This table holds calculated formation energy and density for 11 crystals that contain silicon. The calculations used PBEsol and were run in GPAW.

| crystal | structure | formation energy (eV/atom) | density (g/cm³) |
|---|---|---|---|
| W3MoSi8 | C2/m | -0.480 | 9.01 |
| Co2MoSi | Heusler | -0.136 | 8.46 |
| HfTiSi2 | P4/mmm | -0.503 | 6.70 |
| RuSi | P6_3/mmc | 0.016 | 6.43 |
| HfTiSi4 | Amm2 | -0.653 | 6.25 |
| Si3Ge5Pb3C | P3m1 | 0.439 | 6.25 |
| FePdSi4 | R-3m | -0.376 | 5.37 |
| ZnSiAs2 | Ama2 | -0.114 | 4.69 |
| Si3Ge4C | P3m1 | 0.335 | 4.24 |
| Si3Sn | Pmma | 0.091 | 3.67 |
| Ti2SiO6 | C2 | -2.904 | 2.41 |

- In this set, Si3Ge5Pb3C has the highest formation energy and Ti2SiO6 the lowest formation energy, with values of 0.439 eV/atom and -2.904 eV/atom.
- There is no clear trend linking the density to the formation energy in these results.
- The mean formation energy is -1.353 eV/atom for the 3 crystals that contain titanium and -0.028 eV/atom for all other crystals in the table.